Crystals that contain silver: volume per atom and formation energy

For 11 crystals that contain silver, volume per atom and formation energy as calculated with PET-OMAD-S using UPET. Mean atomic mass: from the formula, not from the calculations.

\begin{tabular}{lrrrr}
\hline
crystal & structure & mean atomic mass (u) & volume per atom (Å³) & formation energy (eV/atom) \\
\hline
ZnCuAgSnTe4 & Aem2 & 108.2 & 29.720 & -0.133 \\
BaSrAg4As4 & I4\_1/amd & 95.6 & 22.141 & -0.471 \\
Al5Ag & Pmmm & 40.5 & 16.233 & -0.006 \\
In3AgAs2Se2 & P-4m2 & 95.0 & 27.808 & -0.277 \\
AgAu2 & Immm & 167.3 & 16.845 & -0.039 \\
Ag2Au3 & Immm & 161.3 & 16.808 & -0.030 \\
AgAu4 & Immm & 179.2 & 16.876 & -0.023 \\
GaAg6Sb & Pmm2 & 104.8 & 17.523 & 0.005 \\
AgPtRh3 & R3m & 122.3 & 14.355 & 0.096 \\
InAgPBr & P2/m & 83.4 & 21.692 & -0.182 \\
Ca2AgAu & Heusler & 96.2 & 23.308 & -0.529 \\
\hline
\end{tabular}

The largest volume per atom belongs to ZnCuAgSnTe4 at 29.720 Å³, the smallest volume per atom to AgPtRh3 at 14.355 Å³. Where volume per atom is larger, formation energy is mostly lower. For ZnCuAgSnTe4 the volume per atom is larger than for BaSrAg4As4 (29.720 Å³, 22.141 Å³), but the formation energy is higher (−0.133 eV/atom, −0.471 eV/atom).